Calculations with vdW-DF in SIESTA were performed for 8 crystals of three elements, and the resulting densities of states near the Fermi level are collected in the table below. The structures used here were obtained beforehand by relaxation with r2SCAN. The mean atomic mass is determined by the formula alone and does not come from the calculations.

```json
[
  {"crystal": "Co3PdSi4 (R3)", "mean atomic mass (u)": 49, "DOS within 0.2 eV of the Fermi level (states/eV per atom)": 0.43},
  {"crystal": "Co3PtSi4 (R3)", "mean atomic mass (u)": 61, "DOS within 0.2 eV of the Fermi level (states/eV per atom)": 0.44},
  {"crystal": "Co3NiSi4 (R3)", "mean atomic mass (u)": 43, "DOS within 0.2 eV of the Fermi level (states/eV per atom)": 0.39},
  {"crystal": "Ni3Sn2Bi2 (C2/m)", "mean atomic mass (u)": 119, "DOS within 0.2 eV of the Fermi level (states/eV per atom)": 0.47},
  {"crystal": "HfSiC2 (Pmm2)", "mean atomic mass (u)": 58, "DOS within 0.2 eV of the Fermi level (states/eV per atom)": 0.37},
  {"crystal": "Zr3Hf2N5 (I4/mmm)", "mean atomic mass (u)": 70, "DOS within 0.2 eV of the Fermi level (states/eV per atom)": 0.32},
  {"crystal": "GeSiC2 (Pmm2)", "mean atomic mass (u)": 31, "DOS within 0.2 eV of the Fermi level (states/eV per atom)": 0.30},
  {"crystal": "Na6ZnGe2 (C2/m)", "mean atomic mass (u)": 39, "DOS within 0.2 eV of the Fermi level (states/eV per atom)": 0.07}
]
```

Of the crystals listed, Ni3Sn2Bi2 has the highest density of states near the Fermi level, at 0.47 states/eV per atom, and Na6ZnGe2 the lowest, at 0.07 states/eV per atom. As a rule, the crystals with the higher density of states near the Fermi level are also those with the higher mean atomic mass. An exception is found in Co3PdSi4 and Zr3Hf2N5: Co3PdSi4 has the higher density of states near the Fermi level of the two (0.43 states/eV per atom against 0.32 states/eV per atom), yet its mean atomic mass is lower than that of Zr3Hf2N5 (49 u against 70 u). A mean density of states near the Fermi level of 0.42 states/eV per atom is found for the 3 crystals that contain cobalt, compared with 0.31 states/eV per atom for the rest. Along Co3NiSi4 0.39 states/eV per atom, Co3PdSi4 0.43 states/eV per atom, Co3PtSi4 0.44 states/eV per atom, where only one element moves down its group, each step is accompanied by a rise in the density of states near the Fermi level.